Density, elastic constant C13 and bulk modulus, computed for crystals of space group R3m that contain oxygen

The table lists density, elastic constant C13 and bulk modulus for 15 crystals of space group R3m that contain oxygen. All values were calculated at the SevenNet-l3i5 level with SevenNet 0.13.0.

| crystal | density (g/cm³) | C13 (GPa) | bulk modulus (GPa) |
|---|---|---|---|
| HfSnPb2O6 | 9.26 | 69 | 118.91 |
| GaInFeO4 | 5.84 | 102 | 132.67 |
| Mg3AlGaO6 | 3.60 | 89 | 149.66 |
| MgZn3SnO6 | 5.32 | 95 | 129.09 |
| ScZnInO4 | 5.24 | 86 | 139.54 |
| Al2CO | 2.90 | 90 | 148.42 |
| KNaNb2O6 | 4.27 | 71 | 117.56 |
| HfPbO2F2 | 8.86 | 66 | 98.17 |
| Mg2Zn2CdO5 | 4.67 | 77 | 115.04 |
| Ga2CO | 5.42 | 63 | 131.20 |
| MgGa3InCdO8 | 5.81 | 99 | 149.80 |
| MgHfZn3O6 | 6.09 | 93 | 134.78 |
| AlInCu3O6 | 5.53 | 130 | 149.63 |
| Zn2In2CdO6 | 6.12 | 83 | 125.76 |
| In2CO | 6.30 | 52 | 98.52 |

Bulk modulus and elastic constant C13 tend to rise together across the table. Mg3AlGaO6 departs from the tendency relative to GaInFeO4: bulk modulus 149.66 GPa against 132.67 GPa, elastic constant C13 89 GPa against 102 GPa. Its elastic constant C13 is thus lower although its bulk modulus is higher. The tendency also fails for ScZnInO4 relative to MgZn3SnO6. With bulk modulus values of 139.54 GPa and 129.09 GPa, ScZnInO4 has the higher bulk modulus, whereas its elastic constant C13 of 86 GPa is lower than the value of 95 GPa for MgZn3SnO6.